# Table of birefringence, electronic permittivity and band gap for crystals that contain oxygen

The table below lists the calculated birefringence, electronic permittivity and band gap of 7 crystals that contain oxygen, obtained with PBE in the unnamed code. The crystal structures used here had previously been relaxed with PBEsol. The mean atomic mass is not a calculated result: it follows directly from the formula.

| crystal | structure | mean atomic mass (u) | birefringence, extraordinary less ordinary index | electronic relative permittivity | band gap (eV) |
|---|---|---|---|---|---|
| MgGeO3 | R-3 | 28.99 | −0.0910 | 3.6 | 4.0 |
| MgSnO3 | R-3 | 38.20 | −0.0972 | 3.9 | 2.8 |
| La2O3 | P-3m1 | 65.16 | −0.0182 | 4.8 | 3.9 |
| ZrHfO4 | I4_1/a | 55.62 | −0.1137 | 5.3 | 4.3 |
| ZrHf2TiO8 | I-4 | 52.01 | −0.1397 | 5.5 | 3.4 |
| HfTiO4 | I4_1/a | 48.39 | −0.1917 | 5.8 | 3.3 |
| TiO2 | I4_1/amd | 26.62 | −0.1112 | 6.6 | 2.1 |

Birefringence and electronic permittivity tend to move in opposite directions here, a higher birefringence mostly coming with a lower electronic permittivity. Against the tendency, TiO2 combines a higher birefringence than ZrHf2TiO8 (-0.1112 against -0.1397) with an electronic permittivity that is higher (6.6 against 5.5). At the top of the range stands La2O3, with a birefringence of -0.0182. At the bottom stands HfTiO4, with -0.1917. Averaged over the 3 crystals that contain hafnium, the birefringence comes to -0.1484, compared with -0.0794 for the rest.